I calculated the elastic constant C13, lattice parameter a and Debye temperature of 6 crystals of space group I-4 that contain oxygen with r2SCAN in VASP 6.6.1, and the table below lists the results.

```
crystal	C13 (GPa)	a (Å)	elastic Debye temperature (K)
BeSO4	29	4.48	549.80
AlNO4	49	4.51	506.74
BeTeO4	19	4.91	293.33
GaPO4	23	4.91	343.64
AlAsO4	17	5.09	330.50
AlSbO4	14	5.38	244.59
```

The elastic constant C13 of AlNO4, 49 GPa, is the highest elastic constant C13 here, while that of AlSbO4, 14 GPa, is the lowest elastic constant C13. The lattice parameter a and the elastic constant C13 tend to move in opposite directions in this table, although a few rows break the pattern. AlNO4 and BeSO4 do not fit the trend: lattice parameter a 4.51 Å against 4.48 Å, yet elastic constant C13 49 GPa against 29 GPa, so the elastic constant C13 of AlNO4 is higher. BeSO4 and AlNO4 have nearly the same lattice parameter a (4.48 Å and 4.51 Å), but clearly different elastic constants C13 (29 GPa and 49 GPa).